A table of mean nearest-neighbour distance and minimum direct gap for crystals with the half-Heusler structure

For each of 11 crystals with the half-Heusler structure, the table shows the mean nearest-neighbour distance and minimum direct gap. These are calculated values (HSE06, VASP 6.6.1).

```
crystal  mean nearest-neighbour distance (Å)  minimum direct gap (eV)
ScRhS                                   2.55                      0.4
TiPdSn                                  2.66                      1.7
ZrIrAs                                  2.64                      1.2
TiIrSb                                  2.64                      2.6
TiIrAs                                  2.54                      1.7
ScRhTe                                  2.71                      1.1
NbRuP                                   2.50                      2.5
TiNiGe                                  2.43                      1.9
NbRuSb                                  2.65                      2.3
HfIrAs                                  2.62                      0.4
ZrPdSn                                  2.75                      1.5
```

There is no obvious link between the minimum direct gap and the mean nearest-neighbour distance here. By mean nearest-neighbour distance, ZrPdSn comes out on top with 2.75 Å and TiNiGe at the bottom with 2.43 Å. Going down the group, the mean nearest-neighbour distance does not change in one direction: TiIrAs 2.54 Å, ZrIrAs 2.64 Å, HfIrAs 2.62 Å.